The volume per atom and basal-plane Drude plasma energy reported here for 10 crystals of space group P-3m1 are calculated values. They were obtained with the unnamed code, using r2SCAN.

\begin{tabular}{lrr}
\hline
crystal & volume per atom (Å³) & basal-plane Drude plasma energy (eV) \\
\hline
Ti3Al2Mo & 15.936 & 1.59 \\
Ti3MoGe2 & 15.348 & 2.87 \\
Ti3MoSi2 & 14.765 & 3.07 \\
Ti3Cu2Mo & 14.702 & 3.72 \\
Zr3CN2 & 12.415 & 7.21 \\
Hf3CN2 & 11.913 & 7.63 \\
Sc2ZrN3 & 11.594 & 5.47 \\
Sc2HfN3 & 11.433 & 5.71 \\
Sc2TiN3 & 10.630 & 4.96 \\
Ti3CN2 & 9.694 & 6.57 \\
\hline
\end{tabular}

The volume per atom is largest for Ti3Al2Mo (15.936 Å³) and smallest for Ti3CN2 (9.694 Å³). The basal-plane Drude plasma energies and volumes per atom in the table are broadly anticorrelated: crystals with a higher basal-plane Drude plasma energy mostly show a smaller volume per atom.

This trend is not followed by Zr3CN2 and Sc2TiN3. For Zr3CN2, the basal-plane Drude plasma energy is 7.21 eV and the volume per atom is 12.415 Å³, while for Sc2TiN3 they are 4.96 eV and 10.630 Å³. Thus the basal-plane Drude plasma energy of Zr3CN2 is higher, but its volume per atom is larger. Among the crystals in the table, 4 contain molybdenum. Their mean volume per atom is 15.188 Å³, while that of the others is 11.280 Å³.